Using HSE06 as implemented in the unnamed plane-wave code, we computed the formation energy, mean nearest-neighbour distance and transverse speed of sound of 8 crystals of space group P-62m. The table below summarizes these values.

| crystal | formation energy (eV/atom) | mean nearest-neighbour distance (Å) | transverse speed of sound (km/s) |
|---|---|---|---|
| NbMoSi | -0.6455 | 2.5505 | 4.1 |
| HfMoSi | -0.6680 | 2.6179 | 3.0 |
| Ta6As5P | -0.7868 | 2.5750 | 3.2 |
| Zr3Al3Cu2Pd | -0.6290 | 2.6126 | 3.4 |
| Zr3Al3Cu2Pt | -0.7231 | 2.6143 | 3.3 |
| Zr3Al3NiCu2 | -0.5631 | 2.5557 | 3.5 |
| Zr3Al3Cu2Rh | -0.6643 | 2.5842 | 3.3 |
| TaMoSi | -0.6301 | 2.5495 | 3.5 |

The transverse speed of sound ranges from 3.0 km/s for HfMoSi up to 4.1 km/s for NbMoSi. As a rule, though not without exceptions, a larger mean nearest-neighbour distance goes along with a lower transverse speed of sound in this set. The trend does not hold for Zr3Al3Cu2Pd and Ta6As5P. Although the mean nearest-neighbour distance of Zr3Al3Cu2Pd, 2.6126 Å, is larger than that of Ta6As5P, 2.5750 Å, its transverse speed of sound is higher, at 3.4 km/s against 3.2 km/s.